# Computed density, band gap, mean nearest-neighbour distance and effective electron mass of crystals of space group P2_1/c that contain oxygen

This table gives the density, band gap, mean nearest-neighbour distance and effective electron mass of 17 crystals of space group P2_1/c that contain oxygen. Every value was computed with r2SCAN using VASP 6.6.1.

| crystal | density (g/cm³) | band gap (eV) | mean nearest-neighbour distance (Å) | electron mass (mₑ) |
|---|---|---|---|---|
| NaBO2 | 2.15 | 4.861 | 1.5817 | 0.59 |
| NaCO2 | 2.41 | 3.784 | 1.5220 | 2.59 |
| NaHSO4 | 2.46 | 6.540 | 1.4490 | 0.55 |
| SiS2O6 | 2.85 | 5.942 | 1.5695 | 1.98 |
| NaTeHO4 | 3.82 | 3.020 | 1.6242 | 0.56 |
| ScOF | 3.84 | 5.024 | 2.0938 | 2.59 |
| LaYAl2O6 | 4.74 | 3.998 | 1.8512 | 0.51 |
| TiGeO4 | 5.15 | 1.949 | 1.8982 | 1.28 |
| CaMg2WO6 | 5.30 | 3.420 | 1.9715 | 1.06 |
| LuYAl2O6 | 5.70 | 3.563 | 1.8449 | 0.42 |
| ZrO2 | 5.77 | 4.131 | 2.0891 | 1.54 |
| Ba2Sb2O5 | 6.18 | 2.046 | 2.1265 | 0.57 |
| Sr2ZrHfO6 | 6.53 | 4.412 | 2.1727 | 0.69 |
| Sn2O3 | 6.74 | 1.544 | 2.0833 | 0.89 |
| Cd2SiGeO6 | 7.16 | 2.609 | 1.9090 | 0.25 |
| SrBiO3 | 7.35 | 0.677 | 2.2256 | 0.37 |
| Ba2Bi2O5 | 7.57 | 2.300 | 2.2122 | 0.59 |

Crystals with a higher density mostly have a smaller band gap, though there are exceptions. For Sr2ZrHfO6 (density 6.53 g/cm³, band gap 4.412 eV) and NaTeHO4 (density 3.82 g/cm³, band gap 3.020 eV), the tendency fails: the higher density belongs to Sr2ZrHfO6, yet its band gap is larger. NaHSO4 has the largest band gap in the table, at 6.540 eV, and SrBiO3 the smallest, at 0.677 eV.